Point defects in crystals that contain silicon: computed distance to the site's neighbours and change in volume per atom

We calculate the distance to the site's neighbours and change in volume per atom of 14 point defects in crystals that contain silicon with PBE, using GPAW, and collect the results in the table below.

| crystal | crystal structure | defect | mean distance to neighbours (Å) | change in volume (%) |
|---|---|---|---|---|
| SiGe5 | Cm | 25% Ga, +1.5% biaxial strain in the (11-20) plane | 2.490 | 0.06 |
| Co4Si3Ge | R3 | As-doped, cell of 32 atoms | 2.595 | 0.14 |
| SiGe2 | P3m1 | 12.5% In | 2.624 | 3.81 |
| Si | Ia-3 | 6.25% As | 2.461 | 0.60 |
| Si3Ge | R3m | 12.5% As, +4.5% biaxial strain in the (0001) plane | 2.509 | −0.92 |
| WSi2 | I4/mmm | 11.1% V | 2.600 | −0.60 |
| SiGe2Sn | Pm | Sb-doped, cell of 24 atoms | 2.759 | 2.61 |
| ZrSiC2 | P3m1 | 16.7% Ga | 2.093 | 1.94 |
| Si3Ge5Sn2 | Imm2 | 4% P | 2.418 | 0.24 |
| Cu2HgSiSe4 | I-4 | Al-doped, cell of 32 atoms | 2.430 | 0.31 |
| Si3Ge3N8 | R3 | S-doped, cell of 28 atoms | 2.256 | 4.96 |
| Si3Ge4Pb | Pm | 8.33% Bi | 2.800 | 3.30 |
| Si4SnC5 | I-4m2 | Bi-doped, cell of 50 atoms | 2.200 | 0.58 |
| SiGe7 | Amm2 | As-doped, cell of 32 atoms | 2.548 | 0.73 |

Among the crystals, S-doped Si3Ge3N8 reaches the largest change in volume per atom with 4.96 %, while Si3Ge with 12.5% As shows the smallest change in volume per atom with −0.92 %. In this table the distance to the site's neighbours and the change in volume per atom show no clear relation. Close values of the distance to the site's neighbours (2.624 Å for SiGe2 with 12.5% In, 2.600 Å for WSi2 with 11.1% V) do not bring close values of the change in volume per atom, which are 3.81 % and −0.60 %.